Calculations with PBEsol in the unnamed code give the Poisson's ratio, transverse speed of sound and minimum direct gap of the 13 crystals that contain aluminium shown in the table. These results say nothing about whether each crystal can be made, and some of the crystals are known only from calculations.

| crystal | Poisson's ratio | transverse speed of sound (km/s) | minimum direct gap (eV) |
|---|---|---|---|
| Al2Ga3Sb4As (Imm2) | 0.259 | 2.53 | 0.28 |
| AlGaCu2Te2Se2 (C2) | 0.309 | 2.24 | 0.40 |
| AlGaIn2AsP3 (Cm) | 0.277 | 2.94 | 0.83 |
| Zn2AlAgSe4 (I-42m) | 0.336 | 2.13 | 1.04 |
| Al3Sb2As (Imm2) | 0.271 | 2.78 | 1.06 |
| AlCuTe2 (I-42d) | 0.307 | 2.19 | 1.14 |
| Al5InAs6 (Pmm2) | 0.273 | 3.01 | 1.18 |
| YAl2N3 (P2_1/m) | 0.201 | 4.82 | 1.43 |
| ScAlBi2O6 (R3) | 0.339 | 2.70 | 1.79 |
| LiAl2AgTe4 (I-4) | 0.329 | 1.77 | 1.80 |
| GaAlN2 (P4/mmm) | 0.203 | 5.61 | 2.22 |
| NaLiAl2O4 (C222_1) | 0.284 | 4.03 | 4.06 |
| LiAlO2 (P4_12_12) | 0.278 | 4.36 | 4.63 |

The highest Poisson's ratio in the table belongs to ScAlBi2O6, with 0.339. The lowest belongs to YAl2N3, with 0.201. Crystals with a higher Poisson's ratio tend to have a lower transverse speed of sound. An exception: NaLiAl2O4 has a higher Poisson's ratio than Al2Ga3Sb4As (0.284 and 0.259), but the transverse speed of sound of NaLiAl2O4, 4.03 km/s, is higher than that of Al2Ga3Sb4As, 2.53 km/s.